# Calcium vacancies: outward shift of the neighbours and maximum shift of a host atom

Calculated outward shift of the neighbours and maximum shift of a host atom are given for 7 calcium vacancies, using PET-OMat-S as implemented in UPET.

| crystal | crystal structure | defect | mean outward shift of neighbours (Å) | max. shift of a host atom (Å) |
|---|---|---|---|---|
| CaMgH4 | P2_1/m | Ca vacancy, cell of 23 atoms | 0.49 | 1.9 |
| CaFeSeO | Pnma | Ca vacancy, cell of 31 atoms | 0.42 | 0.5 |
| SrCaGe | Pnma | Ca vacancy, cell of 23 atoms | 0.13 | 0.3 |
| CsCaF3 | cubic perovskite | Ca vacancy, cell of 34 atoms | 0.18 | 0.3 |
| CaCN2 | R-3m | Ca vacancy, −0.5% biaxial strain in the (0001) plane, cell of 31 atoms | 0.24 | 0.3 |
| CaS | rock salt | Ca vacancy, cell of 31 atoms | 0.09 | 0.1 |
| CaCo2P2 | I4/mmm | Ca vacancy, cell of 24 atoms | −0.01 | 0.0 |

Where the maximum shift of a host atom is larger, the outward shift of the neighbours is usually larger too. Across the set, outward shift of the neighbours spans −0.01 Å (the Ca vacancy in CaCo2P2) to 0.49 Å (the Ca vacancy in CaMgH4).